This section reports the densities of 11 crystals of space group P6_3/mmc. The values were computed at the revPBE level using VASP. The mean atomic mass requires no calculation of the crystal. It is fixed by the composition.

| crystal | density (g/cm³) | mean atomic mass (u) |
|---|---|---|
| Si | 2.3 | 28 |
| B | 2.3 | 11 |
| Na3Bi | 3.5 | 69 |
| Ti | 4.5 | 48 |
| La | 6.0 | 139 |
| Ni | 8.7 | 59 |
| Co | 9.3 | 59 |
| Pd | 11.3 | 106 |
| Rh | 12.0 | 103 |
| Ru | 12.0 | 101 |
| Re2C | 18.1 | 128 |

Crystals with a higher mean atomic mass tend to have a higher density as well. The tendency does not hold for La and Ru. Of the two, La has the higher mean atomic mass, at 139 u compared with 101 u. Its density, however, is lower: 6.0 g/cm³ compared with 12.0 g/cm³. The heavier atoms of La would, taken alone, make it denser than Ru. Its atoms, however, take up more room. The volume per atom is 38.61 Å³ for La and 13.97 Å³ for Ru. Since density is mean atomic mass over volume per atom, this difference decides the outcome.